## Calculated lattice parameter a and Fermi velocity for crystals of the CsCl type

We calculated the lattice parameter a and Fermi velocity of 11 crystals of the CsCl type with WC. The runs were done in GPAW. The table below collects the results. The mean atomic mass follows from the composition. It is not an output of the calculations.

```
crystal  a (Å)  mean Fermi velocity (×10⁵ m/s)  mean atomic mass (u)
HfRu      3.22                            6.41                   140
ZnIn      3.44                           15.40                    90
GaAg      3.24                           11.59                    89
NbCu      3.09                            4.13                    78
YCu       3.43                            5.84                    76
CoGe      2.89                            3.17                    66
AgF       2.95                            1.94                    63
FeNi      2.82                            2.63                    57
YMg       3.76                            2.86                    57
TiCu      3.05                            2.91                    56
MgMn      3.15                            2.73                    40
```

At 15.40 ×10⁵ m/s, ZnIn shows the highest Fermi velocity of the set. AgF shows the lowest, with 1.94 ×10⁵ m/s. A higher mean atomic mass usually goes with a higher Fermi velocity in this set. An exception appears for AgF and TiCu. Their mean atomic masses are 63 u and 56 u, so the mean atomic mass of AgF is higher. Their Fermi velocities are 1.94 ×10⁵ m/s and 2.91 ×10⁵ m/s, so the Fermi velocity of AgF is lower.